## Crystals of space group P-3m1: calculated density of states near the Fermi level and formation energy

For 18 crystals of space group P-3m1, we calculated the density of states near the Fermi level and formation energy with PBE+D3(BJ), using VASP. The results are given below. The column of mean atomic mass is determined by the formula, not by the calculations.

```
crystal     mean atomic mass (u)  DOS within 0.2 eV of the Fermi level (states/eV per atom)  formation energy (eV/atom)
Ti2TaSe2S4                  62.5                                                      0.344                       -1.23
TiVS4                       37.8                                                      0.409                       -1.18
NbSnSe4                     87.9                                                      0.379                       -0.54
La2PI2                     112.5                                                      0.363                       -1.79
Ti3Te2S4                    58.6                                                      0.412                       -1.16
LiRu3S6                     50.3                                                      1.112                       -0.50
Li2Ag4O3                    54.8                                                      0.476                       -0.51
Ti3AgSe6                    72.5                                                      0.455                       -0.96
ZrTeSe                      99.3                                                      0.255                       -1.11
LiV3Se6                     63.4                                                      0.572                       -0.77
TaPt2Se2S4                  95.3                                                      0.325                       -0.61
Zn2Ga2Te5                  100.9                                                      0.415                       -0.18
Sn3Te2Se4                  103.0                                                      0.279                       -0.27
B2TeS2                      42.7                                                      0.283                        0.05
HfNbS4                      66.6                                                      0.390                       -1.38
ScBP2                       29.4                                                      0.466                       -0.55
AlBP2                       24.9                                                      0.299                        0.05
TaSn2S6                     67.9                                                      0.230                       -0.69
```

Although their formation energy is almost equal, at -0.54 eV/atom for NbSnSe4 and -0.55 eV/atom for ScBP2, the two differ clearly in mean atomic mass: 87.9 u against 29.4 u. The formation energy and the mean atomic mass show no clear relation in this set. Averaged over the 3 crystals that contain boron, the formation energy is -0.15 eV/atom, against -0.86 eV/atom for the other crystals.